**Crystals of three elements: calculated energy of the first bright exciton and refractive index at 589 nm with excitons**

The table below lists the energy of the first bright exciton and refractive index at 589 nm with excitons of 9 crystals of three elements, calculated with HSE06+BSE in VASP. The structures entering these calculations had been optimized with HSE06+D3. The mean atomic mass is not a calculated quantity but follows directly from the chemical formula.

```
crystal          mean atomic mass (u)  first bright exciton (eV)  refractive index at 589 nm, with excitons
ZrMo2O8 (P-3m1)                  37.4                        3.7                                        2.1
H3CF (P2_1/c)                     6.8                        7.3                                        1.5
AgC2N3 (Cmcm)                    29.0                        3.9                                        2.0
AgCN (P6mm)                      44.6                        3.5                                        2.1
CuC2N3 (Cmcm)                    21.6                        3.3                                        2.3
SiH3F (P2_1/c)                   10.0                        5.3                                        1.6
CdH6C2 (P2_1/c)                  15.8                        4.1                                        2.0
CuCN (P6mm)                      29.9                        2.8                                        2.5
AsOF (Cc)                        36.6                        4.4                                        1.9
```

Crystals with a higher refractive index at 589 nm with excitons tend to have a lower energy of the first bright exciton. Averaged over the 3 crystals that contain fluorine, the refractive index at 589 nm with excitons is 1.7, and over the others 2.2.